## Worked example: band gaps of crystals that contain scandium

We start from a table of 10 crystals that contain scandium. The columns give the band gaps, which were obtained from r2SCAN calculations run in VASP. A relaxation with PBEsol provided the crystal structures for these calculations. Unlike the other columns, the mean atomic mass was not calculated with the method above but worked out from the formula. Some of the crystals in this list exist only on paper. Calculations of this kind do not settle whether all of them can be made.

```
crystal    structure  mean atomic mass (u)  band gap (eV)
Sc5AlN6         C2/m                  28.0           0.53
Sc2SO2        I4/mmm                  30.8           2.21
Sc3GaN4        P-6m2                  32.6           1.75
ScAl2InN4       R-3m                  33.7           2.00
YScMn2O6       P-3m1                  34.0           0.00
Sc2GaInN4     P4/mmm                  41.3           0.00
ScVSiGe       Pmc2_1                  49.2           0.00
YScIn2N4      P4/mmm                  52.4           0.50
ScCrInC        P-6m2                  55.9           0.00
ScNbSn4         F222                 102.1           0.00
```

Look at ScAl2InN4 next to YScMn2O6: a mean atomic mass of 33.7 u against 34.0 u is hardly a difference, but a band gap of 2.00 eV against 0.00 eV clearly is. Now compare mean atomic mass with band gap. On the whole, the crystals with a higher mean atomic mass are the ones whose band gap is smaller. A departure from this is found for YScIn2N4 and YScMn2O6. Although the mean atomic mass of YScIn2N4 is higher (52.4 u versus 34.0 u), its band gap is larger (0.50 eV versus 0.00 eV).